# Crystals of space group P4/mmm and their density of states near the Fermi level and Fermi velocity

The table holds 10 crystals of space group P4/mmm. It lists their density of states near the Fermi level and Fermi velocity. SIESTA 5.4.2 was used to compute these with revPBE. All structures had been relaxed with PBEsol before this step. The mean atomic mass is not a calculated result. It follows from the formula.

```
crystal  DOS within 0.2 eV of the Fermi level (states/eV per atom)  mean Fermi velocity (×10⁵ m/s)  mean atomic mass (u)
FeCoO2                                                         0.8                             1.3                 36.69
Mn2ZnAl                                                        0.7                             3.7                 50.56
MnFe3                                                          0.9                             2.6                 55.62
TiTaC2                                                         0.3                             7.1                 63.21
ZrTaCN                                                         0.3                             9.0                 74.55
TaNbCN                                                         0.4                             8.6                 74.97
TiNi2W                                                         1.0                             2.9                 87.27
TiCo2W                                                         1.0                             3.0                 87.39
TaWCN                                                          0.5                             6.6                 97.70
TiRu2W                                                         0.7                             4.8                108.46
```

The Fermi velocity ranges from 1.3 ×10⁵ m/s to 9.0 ×10⁵ m/s. The low end is FeCoO2. The high end is ZrTaCN. Crystals with a higher density of states near the Fermi level mostly have a lower Fermi velocity. This is a tendency, not a strict rule. Compare TiCo2W with FeCoO2. The density of states near the Fermi level is higher for TiCo2W, at 1.0 states/eV per atom against 0.8 states/eV per atom. The Fermi velocity of TiCo2W, 3.0 ×10⁵ m/s, is nevertheless higher than that of FeCoO2, 1.3 ×10⁵ m/s.